Films with (100) faces: ionisation energy and band gap

Here 11 films with (100) faces are set side by side by their ionisation energy and band gap. Every value was computed with r2SCAN+D3(BJ) using VASP 6.6.1. The crystal structures used here had previously been brought to equilibrium with PBE.

| crystal | crystal structure | film | ionisation energy (eV) | band gap (eV) |
|---|---|---|---|---|
| SnSiO4(100) | I-4 | 5.3 Å | 8.1 | 3.0 |
| In3SbP2(100) | I-4m2 | 6.6 Å | 4.9 | 0.4 |
| CuSbS2(100) | Pnma | 9.2 Å | 4.6 | 0.4 |
| AgInTe2(100) | P-42_1m | 7.3 Å | 5.3 | 1.0 |
| MgH2(100) | rutile | 9.0 Å | 6.4 | 4.0 |
| BaCdSbF(100) | P4/nmm | 4.6 Å | 3.8 | 1.0 |
| CdHg4Se5(100) | I-4m2 | 6.6 Å | 5.6 | 0.9 |
| SiO2(100) | rutile | 10.6 Å | 9.1 | 5.3 |
| Al2GaAs2N(100) | Imm2 | 3.8 Å | 5.9 | 2.6 |
| Al3AsP2(100) | I-4m2 | 3.9 Å | 6.1 | 2.4 |
| In2SeS2(100) | C2 | 9.9 Å | 6.2 | 1.3 |

Taken as a group, the 3 crystals that contain antimony reach an average band gap of 0.6 eV, whereas the rest average 2.6 eV. Broadly speaking, a higher ionisation energy goes hand in hand with a larger band gap in this table. In3SbP2(100) and BaCdSbF(100) go against the tendency: In3SbP2(100) has the higher ionisation energy of the two (4.9 eV against 3.8 eV), while its band gap is smaller (0.4 eV against 1.0 eV).